# Aluminium interstitials in crystals that contain arsenic: calculated defect formation energy and maximum shift of a host atom

For 9 aluminium interstitials in crystals that contain arsenic, the defect formation energy and maximum shift of a host atom were calculated with PBEsol using VASP, and the results are given below.

| crystal | crystal structure | defect | defect formation energy (eV) | max. shift of a host atom (Å) |
|---|---|---|---|---|
| AlInAs2 | P-4m2 | Al interstitial, +2.4% biaxial strain in the (001) plane, cell of 33 atoms | 2.68 | 0.121 |
| AlIn2As3 | I-4m2 | Al interstitial, cell of 31 atoms | 2.65 | 0.149 |
| AlAs | Imm2 | Al interstitial, −1.6% biaxial strain in the (110) plane, cell of 33 atoms | 3.54 | 0.187 |
| Al10Sb5As4P | P1 | Al interstitial, cell of 41 atoms | 2.13 | 0.189 |
| Al3SbAs2 | I-4m2 | Al interstitial, cell of 31 atoms | 2.23 | 0.190 |
| Al4AsP3 | R3m | Al interstitial, cell of 49 atoms | 3.53 | 0.190 |
| Al4GaSb2As3 | Imm2 | Al interstitial, cell of 31 atoms | 2.21 | 0.322 |
| Al7GaAs8 | C2/m | Al interstitial, cell of 33 atoms | 0.96 | 0.473 |
| ScAlAsP | Pmn2_1 | Al interstitial, cell of 33 atoms | -0.06 | 0.473 |

Where the maximum shift of a host atom is larger, the defect formation energy is usually lower. The tendency does not hold for the Al interstitial in AlAs and the Al interstitial in AlInAs2. With 0.187 Å against 0.121 Å, the Al interstitial in AlAs leads in maximum shift of a host atom, while its defect formation energy of 3.54 eV is higher than the 2.68 eV of the Al interstitial in AlInAs2. Of all entries, the Al interstitial in AlAs has the highest defect formation energy, 3.54 eV, and the Al interstitial in ScAlAsP the lowest, -0.06 eV.